Table of crystals that contain yttrium with their computed formation energy and band gap

For 10 crystals that contain yttrium we calculated the formation energy and band gap with PBEsol in Quantum ESPRESSO, and the table collects the results. Whether all of these crystals can be made is not something these calculations show. Some exist only on paper.

| crystal | structure | formation energy (eV/atom) | band gap (eV) |
|---|---|---|---|
| Y3Mg2Tl | P-3m1 | −0.251 | 0.000 |
| YTlAu2 | Heusler | −0.584 | 0.000 |
| YCuAsP | P4/nmm | −0.956 | 0.000 |
| YAl4Ga3N8 | Pm | −1.083 | 2.300 |
| YAl2GaN4 | P3m1 | −1.158 | 1.861 |
| Y2InN3 | Pmmm | −1.189 | 0.513 |
| Y3InN4 | Pmmm | −1.365 | 0.729 |
| CaY2TeSe3 | Pm | −1.810 | 0.880 |
| Y3TaO7 | Cmme | −3.275 | 2.019 |
| RbY2AgF8 | P2_1/m | −3.357 | 2.753 |

The formation energy spans from −3.357 eV/atom for RbY2AgF8 up to −0.251 eV/atom for Y3Mg2Tl. In general, a larger band gap comes with a lower formation energy in this table, with some exceptions. One pair that breaks the pattern is YAl4Ga3N8 and Y3InN4. The band gap of YAl4Ga3N8 is 2.300 eV and that of Y3InN4 is 0.729 eV, yet the formation energy of YAl4Ga3N8, −1.083 eV/atom, is higher than the −1.365 eV/atom of Y3InN4.